Crystals of space group I-4 compared by effective hole mass, formation energy, minimum direct gap and lattice parameter a

For 6 crystals of space group I-4, the effective hole mass, formation energy, minimum direct gap and lattice parameter a were computed at the mBEEF level with VASP. The table gives the results.

```
crystal     hole mass (mₑ)  formation energy (eV/atom)  minimum direct gap (eV)   a (Å)
Be2GeSnAs4           0.192                      -0.255                    1.366  5.5078
Cd2SiSnP4            0.359                      -0.191                    1.681  5.8107
GaAgSnS4             1.999                      -0.515                    1.911  5.8679
HfSnS4               1.624                      -0.906                    2.050  5.9805
LiGaSnS4             0.792                      -0.842                    2.820  5.7437
NaGaSnS4             0.996                      -0.817                    2.953  6.2352
```

The formation energy is highest for Cd2SiSnP4 at -0.191 eV/atom and lowest for HfSnS4 at -0.906 eV/atom. As the formation energy grows, the minimum direct gap tends to fall, though not in every case. Compare NaGaSnS4 and HfSnS4: the formation energy is -0.817 eV/atom for NaGaSnS4 and -0.906 eV/atom for HfSnS4, while the minimum direct gap is 2.953 eV and 2.050 eV. Against the tendency, the minimum direct gap of NaGaSnS4 is larger. Crystals that contain gallium (3 in the table) reach a mean formation energy of -0.725 eV/atom, compared with -0.451 eV/atom for the rest.